## Point defects in crystals that contain silicon: maximum gap near the Fermi level and maximum atomic spin moment

This page collects calculated maximum gap near the Fermi level and maximum atomic spin moment for 9 point defects in crystals that contain silicon. The calculations were carried out in CP2K at the PBE level. Prior to these calculations, the structures were relaxed with PBEsol.

| crystal | crystal structure | defect | max. gap near the Fermi level (eV) | max. spin moment of an atom (μB) |
|---|---|---|---|---|
| HfSiGe2O8 | Cmmm | 12.5% N | 1.76 | 0.9 |
| Si2N2O | Cmc2_1 | N vacancy, cell of 29 atoms | 1.66 | 0.4 |
| Tl2SiF6 | Fm-3m | Zn-doped, cell of 36 atoms | 2.66 | 0.9 |
| Hf2SiGeO8 | I-4 | Hf vacancy (site 1 of 2), cell of 23 atoms | 4.62 | 0.0 |
| Si2GeN4 | Cc | Si vacancy (site 2 of 2), cell of 27 atoms | 2.16 | 0.7 |
| TiSiO4 | Cmmm | Si vacancy, cell of 23 atoms | 1.26 | 1.0 |
| Si5GeN8 | I-4 | B-doped, cell of 28 atoms | 3.63 | 0.1 |
| Si3Ge3N8 | Pm | Ge vacancy (site 1 of 3), cell of 27 atoms | 2.50 | 0.9 |
| Si3N4 | I-43d | 16.7% In | 3.12 | 0.2 |

For the Hf vacancy in Hf2SiGeO8, a maximum gap near the Fermi level of 4.62 eV is calculated, which is the largest in the table. The smallest maximum gap near the Fermi level is that of the Si vacancy in TiSiO4, 1.26 eV. A tendency can be seen for the maximum gap near the Fermi level to be smaller in crystals whose maximum atomic spin moment is larger. An exception is found for Zn-doped Tl2SiF6 and the N vacancy in Si2N2O: the maximum atomic spin moment of Zn-doped Tl2SiF6 is larger (0.9 μB against 0.4 μB), yet its maximum gap near the Fermi level is larger (2.66 eV against 1.66 eV).